Table 1 gives calculated values of transverse speed of sound, Young's modulus, volume per atom and formation energy for 8 crystals of space group Cmc2_1. The calculations used MACE-MPA-0 and were run in MACE.

```
crystal    transverse speed of sound (km/s)  Young's modulus (GPa)  volume per atom (Å³)  formation energy (eV/atom)
Li2PbO3                                2.26                  75.44                12.991                       -1.54
Ba2CaAs2                               1.83                  36.42                36.733                       -1.13
Ti2N2O                                 3.06                  68.71                16.856                       -1.91
ZrTa3Si4                               3.11                 243.28                15.719                       -0.55
Zn3TeO2                                2.12                  73.43                16.342                       -1.06
Mg3TeSe2                               2.17                  42.69                29.275                       -1.14
Sc2HfO5                                3.58                 176.76                13.718                       -3.72
Sr2YInSe5                              2.00                  50.67                28.440                       -1.60
```

In most cases, a larger volume per atom goes with a lower Young's modulus. A counterexample is found in ZrTa3Si4 and Li2PbO3. With 15.719 Å³ against 12.991 Å³, ZrTa3Si4 has the larger volume per atom. With 243.28 GPa against 75.44 GPa, its Young's modulus is still higher than that of Li2PbO3. At 36.733 Å³, the volume per atom of Ba2CaAs2 is the largest in the set. At 12.991 Å³, that of Li2PbO3 is the smallest. Averaged over the 4 crystals that contain oxygen, the volume per atom is 14.977 Å³. For the rest of the table the mean is 27.542 Å³.